Listed below are 8 crystals of the CdI2 type that contain selenium together with their Poisson's ratio and lattice parameter a, as calculated in SIESTA 5.4.2 at the LDA level. Unlike the other columns, the mean atomic mass is fixed by the formula and was not computed.

```
crystal  Poisson's ratio  mean atomic mass (u)   a (Å)
RuSe2               0.39                    86  3.5134
GeSe2               0.32                    77  3.6303
SnSe2               0.29                    92  3.8473
PtSe2               0.28                   118  3.7506
TiSe2               0.23                    69  3.4769
SiSe2               0.22                    62  3.4707
ZrSe2               0.22                    83  3.7165
HfSe2               0.20                   112  3.6832
```

Of the crystals listed, SnSe2 has the largest lattice parameter a (3.8473 Å) and SiSe2 the smallest (3.4707 Å). The lattice parameter a and the mean atomic mass tend to rise together: a larger lattice parameter a mostly goes with a higher mean atomic mass. The trend does not hold for GeSe2 and RuSe2. Although the lattice parameter a of GeSe2 is larger (3.6303 Å against 3.5134 Å), its mean atomic mass of 77 u is lower than the 86 u of RuSe2. Substituting one element by its heavier neighbour in the same group does not shift the lattice parameter a consistently one way, as the series TiSe2 3.4769 Å, ZrSe2 3.7165 Å, HfSe2 3.6832 Å shows.